For 7 point defects in crystals that contain lithium, the following table gives the distance to the site's neighbours and change in volume per atom as calculated with vdW-DF-cx in SIESTA.

| crystal | crystal structure | defect | mean distance to neighbours (Å) | change in volume (%) |
|---|---|---|---|---|
| LiO8 | C2/m | N-doped, cell of 36 atoms | 1.1752 | 1.19 |
| Li4CuAgBi2 | R3m | 25% Sn | 2.9941 | -2.72 |
| LiH | rock salt | Mg-doped, cell of 54 atoms | 1.9924 | 1.71 |
| LiInO | P4/mmm | N-doped, cell of 24 atoms | 2.2011 | 1.03 |
| Li3NbS4 | P-43m | 4.17% Ga | 2.5713 | 1.64 |
| Li2RuSb2 | Cmcm | 25% Sn | 3.1064 | -0.39 |
| LiFeP | P4/nmm | 12.5% Cu | 2.6890 | -2.41 |

The change in volume per atom and the distance to the site's neighbours mostly pull in opposite directions here: a larger change in volume per atom usually comes with a smaller distance to the site's neighbours. Not every crystal fits, though. Mg-doped LiH has a larger change in volume per atom than N-doped LiO8 (1.71 % against 1.19 %), yet a larger distance to the site's neighbours (1.9924 Å against 1.1752 Å). The distance to the site's neighbours ranges from 1.1752 Å for N-doped LiO8 up to 3.1064 Å for Li2RuSb2 with 25% Sn.